### A survey of heat capacity at 300 K and bulk modulus in crystals that contain cadmium

For 7 crystals that contain cadmium we collect here the heat capacity at 300 K and bulk modulus, obtained from calculations with PET-OMAD-S in UPET 0.3.1.

| crystal | structure | isobaric heat capacity at 300 K (J/(K·mol of atoms)) | bulk modulus (GPa) |
|---|---|---|---|
| CdGeN2 | R-3m | 20.63 | 183.0 |
| CdPtF6 | R-3 | 20.94 | 28.0 |
| Ca3CdF8 | Pm-3m | 22.86 | 92.6 |
| ZnCdTe2 | P-4m2 | 24.31 | 42.7 |
| Ca2CdPd2 | Immm | 24.54 | 64.7 |
| BaCd | CsCl type | 25.34 | 23.2 |
| Na2CdPb | F-43m | 25.98 | 25.8 |

Of the crystals in the table, CdGeN2 has the highest bulk modulus, at 183.0 GPa, and BaCd the lowest, at 23.2 GPa. As a rule, crystals with a higher bulk modulus tend to have a lower heat capacity at 300 K, though the tendency is not strict. The tendency breaks down for Ca2CdPd2 and CdPtF6: Ca2CdPd2 has the higher bulk modulus of the two (64.7 GPa against 28.0 GPa), yet its heat capacity at 300 K (24.54 J/(K·mol of atoms)) is higher than that of CdPtF6 (20.94 J/(K·mol of atoms)).